Crystals that contain lithium: mean nearest-neighbour distance and density

The table below lists the mean nearest-neighbour distance and density of 9 crystals that contain lithium, calculated with PET-MAD-S 1.6 in UPET 0.3.1. The column of mean atomic mass derives from the chemical formula rather than from the calculations.

| crystal | mean nearest-neighbour distance (Å) | density (g/cm³) | mean atomic mass (u) |
|---|---|---|---|
| LiPd2Sb (Heusler) | 2.7477 | 8.88 | 85 |
| LiGaTe2 (I-42d) | 2.6639 | 4.60 | 83 |
| Li3Zn2Bi2 (C2/m) | 2.7218 | 6.66 | 81 |
| LiCu4Sb2P (P4/mmm) | 2.4476 | 5.40 | 67 |
| Li2InAg (F-43m) | 2.8349 | 5.60 | 59 |
| Sr2LiReO6 (Fm-3m) | 2.0694 | 6.39 | 46 |
| Li3BrCl2 (Immm) | 2.5595 | 2.64 | 29 |
| BaLi4N2 (I4_1/amd) | 2.0957 | 3.10 | 28 |
| Li3N (P6_3/mmc) | 2.0423 | 1.72 | 9 |

In general, a larger mean nearest-neighbour distance goes with a higher mean atomic mass in this table, though not in every case. Compared with LiGaTe2, Li2InAg has the larger mean nearest-neighbour distance (2.8349 Å against 2.6639 Å), but its mean atomic mass, 59 u, is lower than the 83 u of LiGaTe2.